### Density, volume per atom and Fermi velocity of crystals of three elements

We calculated the density, volume per atom and Fermi velocity of 11 crystals of three elements with optB88-vdW, running the calculations in VASP 6.6.1. The table gathers the results. One column needs no calculation at all: the mean atomic mass comes straight from the formula.

```
crystal,structure,density (g/cm³),volume per atom (Å³),mean Fermi velocity (×10⁵ m/s),mean atomic mass (u)
Cu2PtRh,R3m,12.9,13.6,3.269,106.27
VWC2,Pmm2,10.8,10.0,2.904,64.70
TiNbRu2,Heusler,9.3,15.3,3.172,85.73
NiCu2Sn,Heusler,9.0,14.1,7.289,76.12
ZnPtAs2,R3m,7.5,22.6,5.573,102.58
CrAlMo,I4mm,6.8,14.1,2.822,58.31
VAlNi2,Heusler,6.7,12.1,2.296,48.83
CoNiO2,R-3m,6.4,9.7,2.365,37.41
SrNiO2,P4/mmm,5.7,13.0,2.364,44.58
AgSe2N,Imm2,5.6,20.8,4.679,69.95
SnSbBr,P3m1,5.4,32.7,3.744,106.79
```

For volume per atom, the table runs from 9.7 Å³ for CoNiO2 up to 32.7 Å³ for SnSbBr. In this table, mean atomic mass and volume per atom tend to move in the same direction, with a higher mean atomic mass in most cases pairing with a larger volume per atom. The trend breaks for Cu2PtRh and AgSe2N: Cu2PtRh has a higher mean atomic mass (106.27 u, against 69.95 u for AgSe2N), but the volume per atom of Cu2PtRh is smaller, at 13.6 Å³ against 20.8 Å³.